Listed here are 16 fluorine interstitials together with their maximum atomic spin moment, maximum shift of a host atom, defect formation energy and maximum gap near the Fermi level, which were obtained from PBEsol calculations in VASP.

```json
[
  {"crystal": "TiO2", "crystal structure": "P4_2/mnm", "defect": "F interstitial, cell of 25 atoms", "max. spin moment of an atom (μB)": 0.4, "max. shift of a host atom (Å)": 1.69, "defect formation energy (eV)": 1.0, "max. gap near the Fermi level (eV)": 0.9},
  {"crystal": "SrCaF4", "crystal structure": "R-3m", "defect": "F interstitial, cell of 25 atoms", "max. spin moment of an atom (μB)": 0.5, "max. shift of a host atom (Å)": 0.14, "defect formation energy (eV)": 0.8, "max. gap near the Fermi level (eV)": 6.6},
  {"crystal": "ZnWO4", "crystal structure": "P2/c", "defect": "F interstitial, cell of 25 atoms", "max. spin moment of an atom (μB)": 0.6, "max. shift of a host atom (Å)": 0.72, "defect formation energy (eV)": 1.3, "max. gap near the Fermi level (eV)": 1.6},
  {"crystal": "GaIn3O6", "crystal structure": "R3", "defect": "F interstitial, cell of 41 atoms", "max. spin moment of an atom (μB)": 0.1, "max. shift of a host atom (Å)": 0.18, "defect formation energy (eV)": 0.8, "max. gap near the Fermi level (eV)": 1.2},
  {"crystal": "HfTiO4", "crystal structure": "P2_1/m", "defect": "F interstitial, cell of 25 atoms", "max. spin moment of an atom (μB)": 0.2, "max. shift of a host atom (Å)": 0.47, "defect formation energy (eV)": -0.7, "max. gap near the Fermi level (eV)": 3.4},
  {"crystal": "PbF2", "crystal structure": "Pnma", "defect": "F interstitial, cell of 25 atoms", "max. spin moment of an atom (μB)": 0.3, "max. shift of a host atom (Å)": 1.24, "defect formation energy (eV)": 3.3, "max. gap near the Fermi level (eV)": 3.3},
  {"crystal": "NaAuF4", "crystal structure": "I4/mcm", "defect": "F interstitial, cell of 25 atoms", "max. spin moment of an atom (μB)": 0.3, "max. shift of a host atom (Å)": 0.26, "defect formation energy (eV)": 0.6, "max. gap near the Fermi level (eV)": 1.9},
  {"crystal": "AlF3", "crystal structure": "ReO3 type", "defect": "F interstitial, cell of 33 atoms", "max. spin moment of an atom (μB)": 0.7, "max. shift of a host atom (Å)": 0.03, "defect formation energy (eV)": 1.6, "max. gap near the Fermi level (eV)": 7.1},
  {"crystal": "GeSn3O8", "crystal structure": "Pmmm", "defect": "F interstitial, cell of 25 atoms", "max. spin moment of an atom (μB)": 0.6, "max. shift of a host atom (Å)": 0.88, "defect formation energy (eV)": 1.1, "max. gap near the Fermi level (eV)": 0.9},
  {"crystal": "AlGaO3", "crystal structure": "R32", "defect": "F interstitial, cell of 41 atoms", "max. spin moment of an atom (μB)": 0.2, "max. shift of a host atom (Å)": 0.23, "defect formation energy (eV)": 2.7, "max. gap near the Fermi level (eV)": 3.6},
  {"crystal": "VF2", "crystal structure": "rutile", "defect": "F interstitial, +0.5% biaxial strain in the (001) plane, cell of 25 atoms", "max. spin moment of an atom (μB)": 2.7, "max. shift of a host atom (Å)": 1.13, "defect formation energy (eV)": -3.1, "max. gap near the Fermi level (eV)": 0.4},
  {"crystal": "CaF2", "crystal structure": "I4/mmm", "defect": "F interstitial, +1.5% biaxial strain in the (001) plane, cell of 25 atoms", "max. spin moment of an atom (μB)": 0.4, "max. shift of a host atom (Å)": 0.09, "defect formation energy (eV)": 7.0, "max. gap near the Fermi level (eV)": 7.0},
  {"crystal": "GeSnO4", "crystal structure": "Cmmm", "defect": "F interstitial, cell of 25 atoms", "max. spin moment of an atom (μB)": 0.6, "max. shift of a host atom (Å)": 0.91, "defect formation energy (eV)": 1.4, "max. gap near the Fermi level (eV)": 1.1},
  {"crystal": "VO2", "crystal structure": "Pnma", "defect": "F interstitial, cell of 25 atoms", "max. spin moment of an atom (μB)": 1.1, "max. shift of a host atom (Å)": 0.95, "defect formation energy (eV)": -2.6, "max. gap near the Fermi level (eV)": 1.3},
  {"crystal": "Ge3N4", "crystal structure": "I-43d", "defect": "F interstitial, cell of 29 atoms", "max. spin moment of an atom (μB)": 0.1, "max. shift of a host atom (Å)": 0.25, "defect formation energy (eV)": 1.1, "max. gap near the Fermi level (eV)": 1.7},
  {"crystal": "ScAl2N3", "crystal structure": "Cm", "defect": "F interstitial, cell of 37 atoms", "max. spin moment of an atom (μB)": 0.1, "max. shift of a host atom (Å)": 0.14, "defect formation energy (eV)": -0.6, "max. gap near the Fermi level (eV)": 3.3}
]
```

Across the table, the maximum shift of a host atom ranges from 0.03 Å for the F interstitial in AlF3 to 1.69 Å for the F interstitial in TiO2. In most cases, a larger maximum gap near the Fermi level goes together with a smaller maximum shift of a host atom. An exception is the F interstitial in PbF2: its maximum gap near the Fermi level (3.3 eV) is larger than that of the F interstitial in GaIn3O6 (1.2 eV), yet its maximum shift of a host atom, 1.24 Å, is larger than that of the F interstitial in GaIn3O6 (0.18 Å). On average, crystals that contain aluminium (3 of them) show a maximum shift of a host atom of 0.13 Å, and the others one of 0.69 Å.

For each defect, the energy refers to a neutral defect and to atoms exchanged with the pure elements.